## Data for crystals of space group I4/mmm that contain oxygen: calculated band gaps

This table collects calculated band gaps for 11 crystals of space group I4/mmm that contain oxygen. The method throughout is LDA, and the program is GPAW. Before these calculations, the structures had been relaxed with another method, PBEsol. Unlike the other columns, the mean atomic mass was not calculated but simply taken from the formula.

| crystal | mean atomic mass (u) | band gap (eV) |
|---|---|---|
| Mg2ZnO3 | 27 | 2.4 |
| SrLi2Ta2O7 | 48 | 2.1 |
| Ba4ZrHfTi2O12 | 55 | 2.2 |
| HfSn2O6 | 57 | 0.6 |
| Ce2CuO4 | 58 | 0.0 |
| K2HgO2 | 62 | 2.1 |
| Ba4HfSnPb2O12 | 73 | 0.6 |
| K3W2Br10O | 81 | 0.0 |
| Bi2SO2 | 96 | 0.7 |
| Bi2SeO2 | 106 | 0.4 |
| Bi2TeO2 | 116 | 0.0 |

The values Bi2SO2 0.7 eV, Bi2SeO2 0.4 eV, Bi2TeO2 0.0 eV show the band gap decreasing steadily as one element is replaced by the next heavier member of its group. Broadly, the mean atomic mass moves against the band gap: a larger band gap mostly goes with a lower mean atomic mass. Bi2SO2 and Ce2CuO4 show an exception. The band gap is larger for Bi2SO2 (0.7 eV, against 0.0 eV for Ce2CuO4), yet the mean atomic mass of Bi2SO2 is higher: 96 u against 58 u.